Sheets that contain molybdenum: effective hole mass and band gap

We take 6 sheets that contain molybdenum and compare their effective hole mass and band gap, calculated with r2SCAN+rVV10 using VASP. The crystal structures were relaxed beforehand with PBE+D3(BJ), a different method from the one used here.

```
crystal            form  hole mass (mₑ)  band gap (eV)
WMoSe4     single layer           0.535            1.6
MoS2       single layer           0.560            1.9
MoSeS      single layer           0.639            1.8
Mo2Se3S        3 layers           0.906            0.9
WMoSe3S        2 layers           1.147            1.2
Mo2TeSeS2      2 layers           2.025            0.8
```

Crystals with a larger effective hole mass tend to have a smaller band gap, though not in every case. MoS2 breaks this: its effective hole mass is larger than that of WMoSe4, 0.560 mₑ against 0.535 mₑ, yet its band gap is larger, 1.9 eV against 1.6 eV. Looking at effective hole mass, the range runs from 0.535 mₑ for WMoSe4 up to 2.025 mₑ for Mo2TeSeS2.